The minimum direct gap and electronic permittivity of crystals of two elements

Using LDA in Quantum ESPRESSO, we calculated the minimum direct gap and electronic permittivity of 9 crystals of two elements, and the results are collected in the table below. Before any of these values were calculated, the structures were relaxed using PBE.

```
crystal           minimum direct gap (eV)  electronic relative permittivity
B6Sb (R-3m)                           2.3                              8.43
B6P (R-3m)                            2.4                              7.53
AgCl (rock salt)                      2.7                              5.39
La2O3 (P-3m1)                         3.8                              4.79
Si3N4 (I-43d)                         4.1                              4.73
BN (wurtzite)                         8.1                              4.61
Y2O3 (P-3m1)                          4.3                              4.46
Si3N4 (P6_3/m)                        4.3                              4.31
SiO2 (rutile)                         5.0                              3.50
```

No crystal in the table has an electronic permittivity above that of B6Sb, which comes to 8.43, and none falls below that of SiO2, at 3.50. As a loose trend, the electronic permittivity is lower in those crystals whose minimum direct gap is larger. The trend is not without exceptions. The minimum direct gap of BN is larger than that of Si3N4 (P6_3/m), 8.1 eV compared with 4.3 eV, but the electronic permittivity of BN is higher: 4.61 against 4.31. Averaged over the 3 crystals that contain boron, the electronic permittivity is 6.86. For the others, it is 4.53.